## Films with (100) faces: electron affinity and band gap

Below you will find 11 films with (100) faces, each with its electron affinity and band gap. These numbers were calculated, not measured: the method is PBE, and the program is VASP.

```
crystal           crystal structure             film  electron affinity (eV)  band gap (eV)
MgSiO3(100)                    C2/m           12.6 Å                     3.2          4.457
SrI2(100)                      Pnma           12.6 Å                     2.4          3.875
BaSrZr2O6(100)                I-42m           11.8 Å                     2.2          3.523
MgZnTe2(100)                 Pmn2_1            4.5 Å                     3.0          2.817
Al2BN3(100)                  Cmc2_1            8.9 Å                     2.2          2.730
Al3AsN2(100)                   Imm2            9.9 Å                     3.8          1.344
GaInP2(100)                  Pmn2_1            6.1 Å                     4.3          1.195
Al2Ga2InSb5(100)               Imm2            8.9 Å                     3.9          0.769
Si3Sn(100)                     Pmma  8.0 Å, H-capped                     3.9          0.668
Al2GaP3(100)                  I-4m2            5.8 Å                     5.1          0.514
GeSnO4(100)                  Pmn2_1            7.7 Å                     6.2          0.391
```

On average, the electron affinity is 4.4 eV for the 3 crystals that contain gallium and 3.4 eV for the remaining ones. The electron affinity and the band gap tend to move in opposite directions: where the electron affinity is larger, the band gap is mostly smaller. The trend is not followed by MgSiO3(100) and Al2BN3(100). The electron affinity of MgSiO3(100) is larger (3.2 eV, against 2.2 eV for Al2BN3(100)), while the band gap of MgSiO3(100), at 4.457 eV, is larger than the 2.730 eV of Al2BN3(100).